Values of density and formation energy are given for 13 crystals that contain tellurium. All were obtained from PBE calculations performed with VASP.

```
crystal	structure	density (g/cm³)	formation energy (eV/atom)
Mg2Zn2TeS3	Amm2	3.5	-0.9376
BeTe	wurtzite	5.0	-0.3530
ZnCdHgTe3	Imm2	6.2	-0.3465
In2GeTe2S2	Imm2	5.5	-0.1823
Sc2GeTe4	Cccm	5.4	-0.7966
As4TeSeO4	C2/m	4.9	-0.5306
SnPb3Te4	P4/mmm	7.5	-0.3789
GaBiTeO2	I4mm	8.0	-0.8305
Ge3TeSeS	Imm2	5.2	-0.1407
Ag2As2TeSe2S3	Cm	4.3	0.0104
Al8Te3Se2S3	P4mm	3.4	-0.1959
CuSnTeSe	R3m	6.8	-0.1621
Cd5Te3Se2	I-4m2	5.5	-0.5105
```

In this table the density and the formation energy show no clear relation. The highest and lowest values of the density are those of GaBiTeO2 (8.0 g/cm³) and Al8Te3Se2S3 (3.4 g/cm³).